This table holds calculated Young's modulus, longitudinal speed of sound and volume per atom of 7 crystals of space group Cm. Method: MACE-MPA-0, program: MACE.

```
crystal	Young's modulus (GPa)	longitudinal speed of sound (km/s)	volume per atom (Å³)
TiCrCN	329	8.22	8.75
Zr3NbW2N6	265	6.41	11.57
YAs3O8	162	5.62	11.55
Al5As4P	96	6.33	22.81
Al3In2As3P2	84	5.38	24.44
Sn4Se5S3	52	3.49	26.41
Mg2Cd6Se5S3	39	3.73	27.99
```

The Young's modulus and the longitudinal speed of sound tend to rise together: a higher Young's modulus mostly comes with a higher longitudinal speed of sound. The trend fails for YAs3O8 against Al5As4P. Young's modulus: 162 GPa and 96 GPa. Longitudinal speed of sound: 5.62 km/s and 6.33 km/s. So YAs3O8 has the higher Young's modulus, yet its longitudinal speed of sound is lower.